Minimum direct gap and mean nearest-neighbour distance for a set of crystals of four elements

The following table summarises the minimum direct gap and mean nearest-neighbour distance obtained so far for 13 crystals of four elements. Every value comes from a calculation with PBE, run in VASP.

```
crystal      structure  minimum direct gap (eV)  mean nearest-neighbour distance (Å)
K2NbSbO6         Fm-3m                      2.0                                2.172
AlGaCu2O4        P-6m2                      1.8                                1.902
SiGe2Sn3O12         P2                      2.3                                1.784
Sc2GaInO6        P-6m2                      2.4                                2.056
CdHgPCl           Pmm2                      1.2                                2.538
K2NaGaP2          Ibam                      1.3                                2.804
ScNbSi2O8        I-4m2                      3.0                                1.714
ZnTl2SnS4         C2/m                      1.0                                2.688
Al3SbAs2O12         C2                      3.2                                1.738
Ba2MgWO6         Fm-3m                      2.9                                2.162
LuSc2AlN4        I-4m2                      0.3                                2.184
LuSc2BiO6          R32                      1.8                                2.131
Mg5ZnSe5S           Pm                      2.2                                2.528
```

The largest minimum direct gap in the table belongs to Al3SbAs2O12 (3.2 eV), and the smallest to LuSc2AlN4 (0.3 eV). In most cases, the crystals whose minimum direct gap is larger are those whose mean nearest-neighbour distance is smaller. This tendency does not hold everywhere. K2NaGaP2 has a larger minimum direct gap than LuSc2AlN4 (1.3 eV against 0.3 eV), yet its mean nearest-neighbour distance of 2.804 Å is larger than the 2.184 Å of LuSc2AlN4. Taking the mean minimum direct gap separately, we obtain 2.4 eV for the 8 crystals that contain oxygen and 1.2 eV for all others.